### Calculated Fermi velocity, lattice parameter a, density and density of states near the Fermi level of crystals of space group P6/mmm

Calculations with r2SCAN+rVV10 in VASP 6.6.1 gave the Fermi velocity, lattice parameter a, density and density of states near the Fermi level shown here. The set covers 7 crystals of space group P6/mmm.

| crystal | mean Fermi velocity (×10⁵ m/s) | a (Å) | density (g/cm³) | DOS within 0.2 eV of the Fermi level (states/eV per atom) |
|---|---|---|---|---|
| TaB2 | 9.1 | 3.09 | 12.30 | 0.32 |
| PbSb | 13.6 | 3.30 | 9.10 | 0.54 |
| MoB2 | 6.7 | 3.02 | 7.46 | 0.47 |
| SnSb | 14.1 | 3.23 | 7.20 | 0.48 |
| NbB2 | 8.5 | 3.11 | 6.80 | 0.32 |
| ThAl2 | 4.5 | 4.39 | 6.80 | 0.20 |
| VB2 | 5.1 | 2.99 | 5.18 | 0.38 |

Of all entries, SnSb shows the highest Fermi velocity, 14.1 ×10⁵ m/s. At the other end is ThAl2, with 4.5 ×10⁵ m/s. A higher Fermi velocity usually goes with a higher density of states near the Fermi level in this table. Not all pairs follow the trend. TaB2 has a higher Fermi velocity than MoB2 (9.1 ×10⁵ m/s vs. 6.7 ×10⁵ m/s). Its density of states near the Fermi level is lower, though: 0.32 states/eV per atom vs. 0.47 states/eV per atom.